The table holds 9 crystals of space group Amm2 that contain silicon. It lists their mean nearest-neighbour distance, Young's modulus and minimum optical phonon frequency. SevenNet was used to compute these with SevenNet-l3i5. Unlike the other values, the mean atomic mass is not computed. It comes from the formula alone.

```
crystal      mean nearest-neighbour distance (Å)  Young's modulus (GPa)  min. optical phonon at Γ (cm⁻¹)  mean atomic mass (u)
Mg14SiPb                                  3.0904                     25                             36.7                  36.0
ScNbSi4                                   2.5671                    159                            135.8                  41.7
HfTiSi4                                   2.5413                    194                            125.3                  56.4
HfTi4Nb5Si6                               2.6185                    189                             72.1                  62.7
ZrTaSi4                                   2.5697                    185                            102.9                  64.1
ZrHf3Si8                                  2.5732                    179                             94.0                  70.9
Ni3Ir2RuSi3                               2.3347                    182                             85.6                  82.9
TaWSi3Ge                                  2.6821                    240                             78.2                  86.9
HfTi4Ta5Si6                               2.6107                    195                             60.5                  90.2
```

The mean nearest-neighbour distance mostly falls as the minimum optical phonon frequency grows. A few crystals may break this pattern. An exception: ScNbSi4 has a minimum optical phonon frequency of 135.8 cm⁻¹, above the 85.6 cm⁻¹ of Ni3Ir2RuSi3. Its mean nearest-neighbour distance, 2.5671 Å, is larger than the 2.3347 Å of Ni3Ir2RuSi3. Compare also TaWSi3Ge with HfTi4Ta5Si6. The minimum optical phonon frequency is higher for TaWSi3Ge, at 78.2 cm⁻¹ against 60.5 cm⁻¹. The mean nearest-neighbour distance does not follow. For TaWSi3Ge it is 2.6821 Å, and for HfTi4Ta5Si6 it is 2.6107 Å, so it is larger for TaWSi3Ge. ScNbSi4 has the highest minimum optical phonon frequency in the table, at 135.8 cm⁻¹. Mg14SiPb has the lowest, at 36.7 cm⁻¹.